**Point defects in crystals that contain antimony, computed distance to the site's neighbours and change in volume per atom**

The table below lists the distance to the site's neighbours and change in volume per atom of 12 point defects in crystals that contain antimony, calculated with SevenNet-0+D3(BJ) in SevenNet.

```
crystal,crystal structure,defect,mean distance to neighbours (Å),change in volume (%)
In5Sb4As,I-4m2,20% Ti,2.70,-2.82
Bi3SbTe5Se,P1,"Ti-doped, cell of 30 atoms",2.76,-2.10
Bi3SbTe3Se3,Cm,"Ti-doped, cell of 30 atoms",2.71,-1.80
Sb2TeSe2,R3m,"P-doped, cell of 35 atoms",2.86,-1.05
BiSbSe3,R3m,"7.69% Cd, −0.5% biaxial strain in the (0001) plane",2.87,-0.53
Bi3Sb3Te5Se4,Cm,"S-doped, cell of 30 atoms",3.00,-0.51
Al4GaSb5,Imm2,"Te-doped, cell of 30 atoms",2.73,0.11
Ga2SbP,P-4m2,6.25% Ge,2.41,0.12
Al3In2Sb2As3,R3m,"Te-doped, cell of 30 atoms",2.82,0.21
In6SbAs5,P3m1,"Ge-doped, cell of 36 atoms",2.60,0.25
K2Al2Sb2O7,P-3m1,"Pb-doped, cell of 26 atoms",2.12,1.24
Sb2Te2Se,R-3m,25% I,3.19,2.57
```

The distance to the site's neighbours and the change in volume per atom do not appear to be related in any clear way here.